## A table of mean nearest-neighbour distance, work function and density of states near the Fermi level for films that contain iridium

Here we have 6 films that contain iridium. For each one the table gives the mean nearest-neighbour distance, work function and density of states near the Fermi level. These are calculated values, from optB88-vdW runs in CP2K 2026.2.

```
crystal	crystal structure	film	mean nearest-neighbour distance (Å)	work function (eV)	DOS within 0.2 eV of the Fermi level (states/eV per atom)
Ir3W(0001)	P6_3/mmc	8.8 Å	2.6521	5.6	0.8
Pt2IrRuSi4(100)	–	7 Å, Ru at the surface	2.3708	5.0	0.6
PtIrSi2(100)	–	7 Å, Ir at the surface	2.3711	5.1	0.5
NiPt2IrSi4(100)	–	7 Å, Ni at the surface	2.3362	5.0	0.4
Ni3IrSi4(001)	–	11 Å, Ir at the surface	2.2991	5.0	0.4
YIrC2(010)	Amm2	11.6 Å	1.8465	4.3	0.2
```

Start with the extremes. Ir3W(0001) has the highest density of states near the Fermi level in the table, at 0.8 states/eV per atom. YIrC2(010) has the lowest, at 0.2 states/eV per atom. There is a trend here. As the mean nearest-neighbour distance goes up, the density of states near the Fermi level tends to go up too. Expect some exceptions. The trend does not hold for every pair. Compare PtIrSi2(100) with Pt2IrRuSi4(100). The mean nearest-neighbour distance of PtIrSi2(100) is 2.3711 Å, that of Pt2IrRuSi4(100) is 2.3708 Å. But the density of states near the Fermi level of PtIrSi2(100) is lower, at 0.5 states/eV per atom against 0.6 states/eV per atom.